This table contains calculated values of the density and density of states at the Fermi level for 9 crystals that contain nickel. The calculations were made with r2SCAN in the unnamed code.

| crystal | density (g/cm³) | DOS at the Fermi level (states/eV per atom) |
|---|---|---|
| NiCuSi4 (R-3m) | 4.7 | 0.283 |
| CoNi3Si4 (Pm) | 6.1 | 0.238 |
| Ni2SiGe (Pmc2_1) | 7.2 | 0.279 |
| NiPdSi (half-Heusler) | 7.5 | 0.551 |
| InNi2As (Pmn2_1) | 8.5 | 0.336 |
| Ga2Ni6B (P-62m) | 8.8 | 0.622 |
| NiPtSiGe (Pmn2_1) | 10.3 | 0.270 |
| NiIrSi (half-Heusler) | 11.1 | 0.794 |
| FeNi4Pt3 (I4/mmm) | 14.3 | 0.643 |

Where the density is higher, the density of states at the Fermi level is usually higher too. NiPtSiGe does not follow this tendency. Compared with NiPdSi, it has the higher density (10.3 g/cm³ against 7.5 g/cm³), but the lower density of states at the Fermi level (0.270 states/eV per atom against 0.551 states/eV per atom). The highest density of states at the Fermi level in the table is found for NiIrSi (0.794 states/eV per atom), the lowest for CoNi3Si4 (0.238 states/eV per atom).